Below are the density and mean nearest-neighbour distance of 15 crystals that contain carbon. All values were calculated at the PET-MAD-S 1.6 level with UPET.

```
crystal	structure	density (g/cm³)	mean nearest-neighbour distance (Å)
HfRuC	P-62m	13.012	2.36
GePb5C4	Imm2	9.102	2.36
Hf3Nb3Al2C4	P-3m1	8.882	2.33
Zr2HfCN2	Cmcm	9.020	2.28
Nb2SiC	Pmmn	6.701	2.24
HfTa2C3	Cmcm	13.889	2.24
Ti3WC4	Pm-3m	7.644	2.17
HfC	R3m	10.003	2.16
Ti8SeC2S	C222	4.540	2.16
TaC	P-62m	13.155	2.14
BaC2	P6/mmm	7.214	2.11
AlMoC	P31m	6.247	2.07
Si2C	P-3m1	2.878	1.94
SiGeC6	P-4m2	4.343	1.70
Na2CO3	C2/m	2.618	1.66
```

As a rule, though not without exceptions, a larger mean nearest-neighbour distance goes together with a higher density in this table. An exception is Hf3Nb3Al2C4: its mean nearest-neighbour distance (2.33 Å) is larger than that of TaC (2.14 Å), yet its density (8.882 g/cm³) is lower than that of TaC (13.155 g/cm³). For Ti8SeC2S the mean nearest-neighbour distance is 2.16 Å, and for TaC it is 2.14 Å, so the two are close. Their densities, however, are 4.540 g/cm³ and 13.155 g/cm³.